## Calculated mean nearest-neighbour distance and band gap for crystals of space group Cm

Entries: 8 crystals of space group Cm. Columns: mean nearest-neighbour distance and band gap, as calculated with PBEsol in the unnamed code.

| crystal | mean nearest-neighbour distance (Å) | band gap (eV) |
|---|---|---|
| Ga2AsN | 2.0845 | 0.41 |
| YSc2AlN4 | 2.1409 | 0.30 |
| YGa3N4 | 1.9795 | 1.31 |
| ZnCu2SiSeS3 | 2.2226 | 1.01 |
| VW4Si7Ge3 | 2.5755 | 0.00 |
| Ta3Nb4VN8 | 2.1749 | 0.00 |
| Si7Ge4Pb | 2.3903 | 0.00 |
| Ga8In2Sb5As5 | 2.5227 | 0.00 |

The mean nearest-neighbour distance tends to fall as the band gap rises, with some exceptions. Not every pair follows this. For ZnCu2SiSeS3 the band gap is 1.01 eV, for YSc2AlN4 it is 0.30 eV, yet the mean nearest-neighbour distance of ZnCu2SiSeS3, at 2.2226 Å, is larger than the 2.1409 Å of YSc2AlN4.